**Computed mean nearest-neighbour distance and Fermi velocity for crystals of three elements**

The table below collects the mean nearest-neighbour distance and Fermi velocity for 14 crystals of three elements, computed with rSCAN in VASP. Unlike the other columns, the mean atomic mass follows from the formula alone.

| crystal | structure | mean nearest-neighbour distance (Å) | mean Fermi velocity (×10⁵ m/s) | mean atomic mass (u) |
|---|---|---|---|---|
| AlMoN2 | P3m1 | 1.9025 | 2.4 | 37.7 |
| ZrTiN2 | P-6m2 | 2.1900 | 4.2 | 41.8 |
| TiNbN2 | Pmm2 | 2.1749 | 2.9 | 42.2 |
| HfVN2 | P-6m2 | 2.1355 | 3.3 | 64.4 |
| MnCo2Sb | Heusler | 2.5834 | 8.1 | 73.6 |
| HfMoN2 | P-6m2 | 2.1902 | 2.7 | 75.6 |
| MgZnAg2 | Heusler | 2.7784 | 13.9 | 76.4 |
| HfRuN2 | P-6m2 | 2.2125 | 2.9 | 76.9 |
| LiIn2Rh | Heusler | 2.8021 | 9.5 | 84.9 |
| MgCdAg2 | Heusler | 2.8747 | 14.2 | 88.1 |
| MgInAg2 | Heusler | 2.8963 | 14.4 | 88.7 |
| HfTaN2 | P-6m2 | 2.2171 | 5.0 | 96.9 |
| TaSn2B | P3m1 | 2.4292 | 3.1 | 107.3 |
| NiAu2Sn | Heusler | 2.7972 | 6.5 | 142.8 |

Of all the crystals here, MgInAg2 gives the highest Fermi velocity, 14.4 ×10⁵ m/s, and AlMoN2 the lowest Fermi velocity, 2.4 ×10⁵ m/s. There's a trend here: go to a larger mean nearest-neighbour distance and the Fermi velocity tends to be higher too.

Take HfMoN2 and HfVN2, though. The mean nearest-neighbour distance of HfMoN2 is larger, 2.1902 Å to 2.1355 Å, but its Fermi velocity, at 2.7 ×10⁵ m/s, is lower than the 3.3 ×10⁵ m/s of HfVN2. Split the table into the 3 crystals that contain magnesium and the others, and the mean Fermi velocity is 14.2 ×10⁵ m/s for the first group and 4.6 ×10⁵ m/s for the second. In mean nearest-neighbour distance, MgZnAg2 and NiAu2Sn are almost level, 2.7784 Å against 2.7972 Å. In Fermi velocity they are clearly apart, 13.9 ×10⁵ m/s against 6.5 ×10⁵ m/s.